### A survey of point defects in crystals that contain antimony by calculated defect formation energy and maximum shift of a host atom

The table below collects the calculated defect formation energy and maximum shift of a host atom of 15 point defects in crystals that contain antimony, obtained with SevenNet-0+D3(BJ) in SevenNet.

| crystal | crystal structure | defect | defect formation energy (eV) | max. shift of a host atom (Å) |
|---|---|---|---|---|
| BiSbTe3 | Cm | Bi-on-Te antisite (site 2 of 9), cell of 40 atoms | 0.654 | 0.040 |
| Bi4Sb2Te5Se | P3m1 | Sb-on-Bi antisite (site 3 of 4), cell of 36 atoms | 0.285 | 0.064 |
| BiSb3Te6 | R3m | Bi-on-Sb antisite (site 1 of 3), cell of 30 atoms | -0.244 | 0.066 |
| Ga6Sb5As | P3m1 | As-on-Ga antisite (site 1 of 6), cell of 36 atoms | 0.922 | 0.067 |
| Bi2Sb2Te3Se3 | Pm | Te-on-Se antisite (next to 1 Bi and 2 Sb), cell of 30 atoms | 0.200 | 0.086 |
| Bi3SbTe6 | R3m | Te vacancy (site 2 of 6), cell of 29 atoms | 1.299 | 0.136 |
| Sb2TeSeS | R3m | Te-on-S antisite, cell of 35 atoms | 0.393 | 0.169 |
| Al2SbAs | R3m | As-on-Sb antisite, cell of 28 atoms | -0.749 | 0.174 |
| BiSbSe3 | R3m | Se vacancy (next to 3 Bi), cell of 34 atoms | 1.301 | 0.186 |
| Sb2Te3 | R-3m | H interstitial, cell of 36 atoms | 0.955 | 0.217 |
| Al2SbP | R3m | Sb-on-Al antisite (next to 3 P and 1 Sb), cell of 28 atoms | 1.315 | 0.286 |
| GaSb | zinc blende | Ga vacancy, cell of 31 atoms | 1.073 | 0.319 |
| SrZnSbF | P4/nmm | Sb vacancy, cell of 31 atoms | 1.319 | 0.364 |
| GaBSb2 | P-4m2 | B interstitial, cell of 33 atoms | 2.048 | 0.722 |
| BiSbS3 | Cm | Sb vacancy (5-fold site), cell of 29 atoms | 1.144 | 0.832 |

The defect formation energy ranges from -0.749 eV for the As-on-Sb antisite in Al2SbAs to 2.048 eV for the B interstitial in GaBSb2. In general, a higher defect formation energy goes together with a larger maximum shift of a host atom, though not in every case.

An exception appears with the Bi-on-Te antisite in BiSbTe3 and the As-on-Sb antisite in Al2SbAs. Although the Bi-on-Te antisite in BiSbTe3 has the higher defect formation energy (0.654 eV against -0.749 eV), its maximum shift of a host atom of 0.040 Å is smaller than the 0.174 Å of the As-on-Sb antisite in Al2SbAs. On average, the defect formation energy is 1.348 eV for the 3 crystals that contain gallium, against 0.656 eV for the rest. The energies listed are for neutral defects, with atoms exchanged with the pure elements.